Maximum zone-centre phonon frequency without LO shift, minimum optical phonon frequency and volume per atom for a set of crystals that contain sulfur

The table lists the maximum zone-centre phonon frequency without LO shift, minimum optical phonon frequency and volume per atom of 16 crystals that contain sulfur, as calculated with PET-OMat-S in UPET.

| crystal | structure | max. phonon at Γ, no LO shift (cm⁻¹) | min. optical phonon at Γ (cm⁻¹) | volume per atom (Å³) |
|---|---|---|---|---|
| PtS2 | Fd-3m | 345.3 | 93.8 | 21.52 |
| Sc2GeS4 | I-4m2 | 308.9 | −31.8 | 20.91 |
| MgAl2Se2S2 | C2 | 420.4 | 86.3 | 24.32 |
| Sb2TeS2 | I4/mmm | 267.1 | −72.6 | 25.90 |
| Li2InBS4 | I-4 | 603.9 | 107.7 | 19.10 |
| LaLuS3 | P3m1 | 278.6 | 62.7 | 24.57 |
| CuAgS | Cmcm | 302.9 | 34.1 | 18.91 |
| AlGaW2S8 | Cm | 434.6 | 74.5 | 19.21 |
| NaCuH2S2 | Pccm | 2488.6 | −70.5 | 16.85 |
| SnS2 | Fd-3m | 306.2 | 65.7 | 24.23 |
| ZnPbS2 | R3m | 293.1 | 32.8 | 27.04 |
| NaBiSeS | R3m | 217.8 | 75.1 | 26.00 |
| CaCd2S3 | Cmmm | 310.9 | −112.4 | 25.14 |
| ZnReS4 | P2/m | 364.8 | 74.9 | 17.36 |
| MgZn2SeS2 | P3m1 | 340.2 | 52.5 | 22.31 |
| MgZn3SeS3 | P3m1 | 351.1 | 44.3 | 21.80 |

Values of volume per atom extend from 16.85 Å³, calculated for NaCuH2S2, up to 27.04 Å³, calculated for ZnPbS2. In most cases, the volume per atom is smaller where the maximum zone-centre phonon frequency without LO shift is higher. One departure is seen for MgAl2Se2S2, whose maximum zone-centre phonon frequency without LO shift of 420.4 cm⁻¹ is higher than the 302.9 cm⁻¹ of CuAgS, while its volume per atom of 24.32 Å³ is larger than the 18.91 Å³ of CuAgS. Although the maximum zone-centre phonon frequency without LO shift is almost equal for CuAgS (302.9 cm⁻¹) and SnS2 (306.2 cm⁻¹), the volume per atom differs markedly, being 18.91 Å³ and 24.23 Å³ respectively. In the table, negative phonon frequencies denote imaginary frequencies, which indicate that the structure is not stable in this form.